For 10 crystals of space group P6_3/mmc, the table reports volumes per atom as obtained from calculations with PBEsol. These calculations were carried out in VASP. Unlike the other columns, the mean atomic mass comes from the formula alone.

| crystal | volume per atom (Å³) | mean atomic mass (u) |
|---|---|---|
| CdTe | 32.9 | 120.0 |
| CsTlO2 | 17.9 | 92.3 |
| Ti3Si | 15.1 | 42.9 |
| NaF | 15.0 | 21.0 |
| SnTe2 | 30.3 | 124.6 |
| SrCuSi | 22.1 | 59.8 |
| S | 22.1 | 32.1 |
| CdSe | 26.9 | 95.7 |
| CdS | 23.6 | 72.2 |
| Al2Ru | 14.0 | 51.7 |

Across the table, the volume per atom is largest for CdTe and smallest for Al2Ru. The two values are 32.9 Å³ and 14.0 Å³. In most cases, a higher mean atomic mass goes with a larger volume per atom. The trend does not hold for Al2Ru relative to S. The mean atomic mass is higher for Al2Ru (51.7 u) than for S (32.1 u). The volume per atom of Al2Ru (14.0 Å³) is nonetheless smaller than that of S (22.1 Å³). Crystals that contain cadmium number 3 in this table. Their mean volume per atom is 27.8 Å³, compared with 19.5 Å³ for the others. A single element is replaced by the next one down its group in the series CdS 23.6 Å³, CdSe 26.9 Å³, CdTe 32.9 Å³. Each replacement raises the volume per atom.